Calculated density, band gap and mean nearest-neighbour distance of crystals of space group Pmma that contain oxygen

Below are 6 crystals of space group Pmma that contain oxygen. Their density, band gap and mean nearest-neighbour distance were calculated with r2SCAN. The program was the unnamed code. Unlike the other values, the mean atomic mass is fixed by the formula.

```
crystal,density (g/cm³),band gap (eV),mean nearest-neighbour distance (Å),mean atomic mass (u)
InCu3O2,6.05,0.0,1.931,56.2
LaTiNO2,6.29,1.1,2.082,46.6
LaZrNO2,6.35,1.7,2.158,55.2
TiWO4,7.20,0.0,1.926,49.3
LaHfNO2,8.55,1.7,2.152,72.7
InAu3O2,10.61,0.0,2.092,123.0
```

As a rule, a larger band gap goes with a larger mean nearest-neighbour distance in this table. Not every pair follows the trend. For LaTiNO2, the band gap is 1.1 eV and the mean nearest-neighbour distance is 2.082 Å. For InAu3O2, they are 0.0 eV and 2.092 Å. So LaTiNO2 has the larger band gap but the smaller mean nearest-neighbour distance. LaZrNO2 has the largest mean nearest-neighbour distance, with 2.158 Å. TiWO4 has the smallest, with 1.926 Å. Look at LaTiNO2 2.082 Å, LaZrNO2 2.158 Å, LaHfNO2 2.152 Å. Going down the group, the mean nearest-neighbour distance neither rises nor falls throughout.